### Overview of elastic constant C13 and shear modulus for crystals that contain indium

For 9 crystals that contain indium, the table lists elastic constant C13 and shear modulus. These are calculated values, obtained with LDA in SIESTA 5.4.2.

<table>
<tr><th>crystal</th><th>structure</th><th>C13 (GPa)</th><th>shear modulus (GPa)</th></tr>
<tr><td>InTe</td><td>P6_3/mmc</td><td>15</td><td>15</td></tr>
<tr><td>In4TeSe2S</td><td>R3m</td><td>21</td><td>16</td></tr>
<tr><td>AlInP2</td><td>P3m1</td><td>41</td><td>38</td></tr>
<tr><td>Al2InSb3</td><td>I-4m2</td><td>41</td><td>28</td></tr>
<tr><td>AlIn2As3</td><td>I-4m2</td><td>50</td><td>32</td></tr>
<tr><td>AlIn2P3</td><td>I-4m2</td><td>58</td><td>38</td></tr>
<tr><td>InBPN</td><td>R3m</td><td>65</td><td>79</td></tr>
<tr><td>GaInN2</td><td>P-4m2</td><td>134</td><td>71</td></tr>
<tr><td>AlIn2N3</td><td>I-4m2</td><td>134</td><td>66</td></tr>
</table>

The shear modulus ranges from 15 GPa for InTe up to 79 GPa for InBPN. On the whole, crystals with a higher shear modulus also have a higher elastic constant C13, though not without exceptions. Take AlInP2 and AlIn2As3, which do not fit: the shear modulus of AlInP2 is higher (38 GPa, against 32 GPa for AlIn2As3), whilst its elastic constant C13 is lower (41 GPa, against 50 GPa). The shear modulus decreases consistently along AlIn2N3 66 GPa, AlIn2P3 38 GPa, AlIn2As3 32 GPa, in which one element is exchanged for the one below it in the same group. The 3 crystals that contain nitrogen have a mean shear modulus of 72 GPa, compared with 28 GPa for the rest.